### Density, density of states near the Fermi level and lattice parameter a in a set of crystals of the NiAs type

This entry holds the density, density of states near the Fermi level and lattice parameter a of 8 crystals of the NiAs type, as calculated with PW91 in GPAW. The mean atomic mass column comes from the formulas, not from the calculations.

```
crystal  density (g/cm³)  mean atomic mass (u)  DOS within 0.2 eV of the Fermi level (states/eV per atom)   a (Å)
AlCu                4.83                  45.3                                                       0.40  3.7846
GaSe                5.76                  74.3                                                       0.30  3.8293
NiSb                8.52                  90.2                                                       0.54  3.9648
NiTe                8.36                  93.1                                                       0.63  4.0210
LuTe                9.11                 151.3                                                       0.83  4.0720
GeSn                6.35                  95.7                                                       0.52  4.0960
ScTe                5.60                  86.3                                                       0.84  4.1197
YTe                 6.09                 108.3                                                       0.75  4.2311
```

In most pairs of crystals, the one with the larger lattice parameter a also has the higher density of states near the Fermi level. The tendency does not hold for GeSn and NiTe. Although GeSn has the larger lattice parameter a, 4.0960 Å compared with 4.0210 Å, its density of states near the Fermi level of 0.52 states/eV per atom is lower than the 0.63 states/eV per atom of NiTe.

As is usual for PW91, the volumes are probably slightly larger than measured, and the densities slightly lower.